# Point defects in crystals that contain copper: substitution energy and density of states near the Fermi level

The table below holds calculated values of substitution energy and density of states near the Fermi level for 10 point defects in crystals that contain copper. All of them come from r2SCAN runs in GPAW.

```
crystal   crystal structure                      defect  substitution energy (eV)  DOS within 0.4 eV of the Fermi level (states/eV per atom)
Al2Cu                I4/mcm  Pd-doped, cell of 24 atoms                    -1.092                                                      0.337
LiBeCuIr              F-43m  Pt-doped, cell of 32 atoms                    -0.895                                                      0.278
Al3NiCu               P-3m1  Au-doped, cell of 30 atoms                    -0.135                                                      0.191
TiAlCu2             Heusler  Zr-doped, cell of 32 atoms                    -0.127                                                      0.405
MgCuSi                P-62m  Sn-doped, cell of 27 atoms                     0.163                                                      0.371
BaCu2As2             I4/mmm  Sb-doped, cell of 25 atoms                     0.311                                                      0.432
MgCu4Sn               F-43m  Pb-doped, cell of 24 atoms                     0.527                                                      0.191
Al4NiCu                P3m1  Hg-doped, cell of 24 atoms                     1.328                                                      0.351
SrCuP              P6_3/mmc  Si-doped, cell of 24 atoms                     1.647                                                      0.136
Cu2GeS3                Imm2  Sb-doped, cell of 30 atoms                     2.016                                                      0.204
```

Across these crystals, the substitution energy does not follow the density of states near the Fermi level in any clear way. The substitution energy peaks at 2.016 eV for Sb-doped Cu2GeS3 and bottoms out at -1.092 eV for Pd-doped Al2Cu.

All defects here are neutral. Their energies assume that atoms are exchanged with the pure elements.